**Films that contain zinc: surface energy, minimum direct gap and ionisation energy**

Listed below are 19 films that contain zinc together with their surface energy, minimum direct gap and ionisation energy, as obtained from calculations with PBEsol in VASP 6.6.1.

```
crystal,crystal structure,film,surface energy (J/m²),minimum direct gap (eV),ionisation energy (eV)
ZnSiP2(110),I-42d,5.7 Å,0.983,0.206,5.5
NaZnP(100),P4/nmm,6.0 Å,0.652,0.464,3.9
ZnSnTeC(11-20),R3m,7.6 Å,0.630,0.674,4.8
Mg3ZnSe4(11-20),R-3m,9.6 Å,0.725,0.724,4.9
Mg2ZnCdS4(11-20),R-3m,7.4 Å,0.712,1.100,5.3
ZnCd3HgTe5(010),Cm,9.1 Å,0.247,1.278,5.2
MgZn2CdO4(010),Cm,6.7 Å,0.986,1.429,5.8
MgZnCdO3(010),Cm,6.6 Å,1.054,1.522,5.7
ZnSe(10-10),wurtzite,10.4 Å,0.366,1.692,5.7
ZnCdSe2(010),Cm,6.2 Å,0.338,1.910,5.8
MgZnCd2S4(11-20),P3m1,8.0 Å,0.412,2.233,6.2
MgZnTe2(11-20),P3m1,6.6 Å,0.317,2.347,5.6
Zn5SeS4(100),Imm2,5.7 Å,0.532,2.364,5.9
Zn2SeS(11-20),P3m1,7.8 Å,0.383,2.429,6.0
V2Zn2O7(110),C2/m,5.0 Å,0.427,2.447,7.7
ZnSiO3(11-20),R3m,11.0 Å,-0.035,2.777,6.8
ZnSi2SnO6(001),C2/c,10.2 Å,0.581,2.821,6.2
Mg4ZnO5(110),I4/mmm,4.2 Å,0.954,2.879,4.9
MgZnHF3(110),Cmcm,13.5 Å,0.571,5.083,7.8
```

The crystals MgZnHF3(110) and NaZnP(100) mark the two ends of the range in ionisation energy, with 7.8 eV and 3.9 eV, respectively. The data suggest that minimum direct gap and ionisation energy are linked, in the sense that a higher ionisation energy is mostly found together with a larger minimum direct gap. The trend does not hold for all pairs. The minimum direct gap of Mg4ZnO5(110) is larger than that of MgZn2CdO4(010) (2.879 eV against 1.429 eV), but its ionisation energy is lower (4.9 eV against 5.8 eV).